### Comparison of crystals with the spinel structure by band gap, transverse speed of sound, formation energy and lattice parameter a

The table lists the band gap, transverse speed of sound, formation energy and lattice parameter a of 6 crystals with the spinel structure, calculated with r2SCAN in the unnamed plane-wave code.

| crystal | band gap (eV) | transverse speed of sound (km/s) | formation energy (eV/atom) | a (Å) |
|---|---|---|---|---|
| ZnAl2O4 | 4.77 | 4.87 | −2.90 | 8.079 |
| MgCo2O4 | 1.78 | 4.01 | −1.85 | 8.081 |
| ZnGa2O4 | 3.24 | 3.76 | −2.01 | 8.328 |
| Sc2ZnO4 | 3.66 | 4.27 | −3.19 | 8.727 |
| ZnIn2O4 | 1.92 | 3.10 | −1.76 | 8.926 |
| MgIn2O4 | 2.60 | 3.32 | −2.13 | 8.945 |

The transverse speed of sound broadly decreases as the lattice parameter a increases across the table. Sc2ZnO4 is an exception: its lattice parameter a is larger than that of MgCo2O4 (8.727 Å against 8.081 Å), yet its transverse speed of sound is higher (4.27 km/s against 4.01 km/s).